### Screening results: surface energy and mean nearest-neighbour distance for films with (110) faces

Here are 13 films with (110) faces with their surface energy and mean nearest-neighbour distance. Every value was computed with MACE-MPA-0, and the runs were done in MACE.

| crystal | crystal structure | film | surface energy (J/m²) | mean nearest-neighbour distance (Å) |
|---|---|---|---|---|
| TiNbGe4(110) | F222 | 8.7 Å | 1.83 | 2.6240 |
| WMoN(110) | I4_1md | 7.5 Å | 2.29 | 2.0500 |
| Mg2As2O7(110) | C2/m | 5.2 Å | 0.56 | 1.7755 |
| Li2Se(110) | antifluorite | 8.5 Å | 0.42 | 2.5366 |
| Fe(110) | bcc | 10.0 Å | 2.34 | 2.4619 |
| VMn2Al(110) | Heusler | 8.1 Å | 2.33 | 2.4337 |
| Nb(110) | bcc | 9.3 Å | 2.04 | 2.8726 |
| BP(110) | zinc blende | 16.1 Å | 1.70 | 1.9311 |
| NaBi(110) | P4/mmm | 4.8 Å | 0.24 | 3.2525 |
| NbC(110) | zinc blende | 8.5 Å | 1.79 | 2.0424 |
| TiO2(110) | rutile | 9.8 Å | 0.57 | 1.9029 |
| CoNiPd(110) | I4mm | 5.5 Å | 1.83 | 2.4613 |
| Co3Ni(110) | P4/mmm | 6.9 Å | 2.53 | 2.4100 |

Across this set, knowing the mean nearest-neighbour distance of a crystal says little about its surface energy. Co3Ni(110) stands out with the highest surface energy in the table (2.53 J/m²), and NaBi(110) has the lowest surface energy (0.24 J/m²). Take BP(110) and TiO2(110). Their mean nearest-neighbour distance is almost the same, 1.9311 Å and 1.9029 Å, but the surface energy comes out clearly different, 1.70 J/m² and 0.57 J/m².